The table below lists the estimated Vickers hardness, transverse speed of sound and elastic constant C44 of 7 crystals that contain aluminium, all calculated with MACE-MPA-0 in MACE.

```
crystal	structure	estimated Vickers hardness (GPa)	transverse speed of sound (km/s)	C44 (GPa)
AlP	Pa-3	6.2	4.05	41.0
Al4B4Sb5As3	P3m1	4.6	2.56	28.2
AlGaSbP	R3m	4.5	2.66	27.2
Al2InN3	P3m1	13.1	4.27	71.2
Al5GaP3N3	P3m1	7.9	4.10	55.2
Al3Ga2InN6	P31m	14.7	4.46	82.2
AlN	wurtzite	16.2	5.81	101.4
```

For these crystals, ranking by elastic constant C44 and ranking by estimated Vickers hardness give the same list, with no exceptions. The highest estimated Vickers hardness belongs to AlN, at 16.2 GPa. At the other end sits AlGaSbP, whose estimated Vickers hardness of 4.5 GPa is the lowest in the table.